Band gap, electron affinity and mean nearest-neighbour distance computed for a set of films with (100) faces

Below are calculated band gap, electron affinity and mean nearest-neighbour distance for 14 films with (100) faces. The method throughout is r2SCAN+D3(BJ)-ATM, and the code is the unnamed code.

```
crystal               crystal structure                    film  band gap (eV)  electron affinity (eV)  mean nearest-neighbour distance (Å)
HfO2(100)                      P4_2/nmc                  19.7 Å           4.29                    1.58                                2.042
MgGeN2(100)                      Pna2_1                  11.0 Å           1.76                    3.22                                1.859
SrHfO3(100)                        Pnma                   5.8 Å           3.70                    1.44                                2.074
Ag3AsS4(100)                     Pmn2_1                  11.6 Å           1.42                    4.49                                2.296
ZnAlNO(100)                      Pca2_1                   8.2 Å           2.25                    3.47                                1.812
AlGa2As3(100)                      Imm2                   8.0 Å           1.35                    4.00                                2.427
SrCaTi2O6(100)                        –   8 Å, O at the surface           2.86                    3.49                                1.989
Li2MgZrO4(100)                    I-4m2                   4.2 Å           4.37                    1.15                                2.048
Al2GaInN4(100)                      I-4                   6.8 Å           0.44                    4.62                                1.858
Mg2ZnCd2S5(100)                    Imm2                   4.0 Å           2.99                    3.35                                2.350
Sr2ZrTiO6(100)                     I4/m                  11.1 Å           3.43                    2.94                                2.046
BaZrO3(100)                      I4/mcm                   9.0 Å           4.08                    2.05                                2.150
Sr3Ca3Ti6Se4O14(100)                  –  8 Å, Se at the surface           1.18                    5.87                                2.086
ZrSO(100)                        P4/nmm                  10.7 Å           1.87                    4.29                                2.304
```

No crystal in the table has a band gap above that of Li2MgZrO4(100) (4.37 eV) or below that of Al2GaInN4(100) (0.44 eV). There is a rough trend in the table: a larger electron affinity mostly comes with a smaller band gap.

Take SrCaTi2O6(100) (electron affinity 3.49 eV, band gap 2.86 eV) and MgGeN2(100) (electron affinity 3.22 eV, band gap 1.76 eV). The first has the larger electron affinity, but its band gap is larger, which goes against the trend. Split the table in two: the 3 crystals that contain aluminium average 1.35 eV in band gap, and the rest average 2.90 eV.